**Calculated Poisson's ratio and transverse speed of sound of crystals that contain mercury**

For 7 crystals that contain mercury, the Poisson's ratio and transverse speed of sound were calculated with PBEsol using VASP, and the results are gathered in the following table.

| crystal | Poisson's ratio | transverse speed of sound (km/s) |
|---|---|---|
| Mg2Hg2SeS3 (P3m1) | 0.37 | 1.73 |
| MgHgSe2 (R3m) | 0.37 | 1.57 |
| ZrHgS3 (R-3c) | 0.36 | 2.14 |
| Mg3Hg2Te5 (I-4m2) | 0.35 | 1.52 |
| CsHgBr3 (cubic perovskite) | 0.34 | 1.35 |
| HgPb3Te4 (Pm-3m) | 0.30 | 1.55 |
| HgPb3Te3Se (Amm2) | 0.27 | 1.43 |

In most cases, a crystal whose transverse speed of sound is higher than that of another also has the higher Poisson's ratio of the two, though some pairs depart from this pattern. An exception can be seen in ZrHgS3 compared with MgHgSe2, since ZrHgS3 has a higher transverse speed of sound (2.14 km/s as opposed to 1.57 km/s) but a lower Poisson's ratio (0.36 as opposed to 0.37).